**Crystals of space group P-6m2: Young's modulus, minimum direct gap and density**

Listed below are 7 crystals of space group P-6m2 together with their Young's modulus, minimum direct gap and density. These values were obtained from calculations with rVV10 performed in the unnamed plane-wave code.

| crystal | Young's modulus (GPa) | minimum direct gap (eV) | density (g/cm³) |
|---|---|---|---|
| W3MoSe8 | 81.7 | 1.14 | 8.286 |
| WMoSe4 | 80.0 | 1.18 | 7.719 |
| GaBP2 | 61.6 | 0.35 | 2.780 |
| WMo3Te8 | 66.4 | 0.86 | 7.766 |
| MoTeSe | 71.5 | 0.48 | 7.030 |
| WMo3S8 | 90.6 | 1.41 | 5.431 |
| WMo3Se8 | 78.3 | 1.20 | 7.150 |

Crystals with a higher Young's modulus generally also had a larger minimum direct gap. A comparison of W3MoSe8 and WMo3Se8 gave a contrary result: W3MoSe8 had a higher Young's modulus (81.7 GPa, against 78.3 GPa for WMo3Se8), but its minimum direct gap was smaller (1.14 eV, against 1.20 eV). The Young's modulus was highest for WMo3S8, at 90.6 GPa, and lowest for GaBP2, at 61.6 GPa.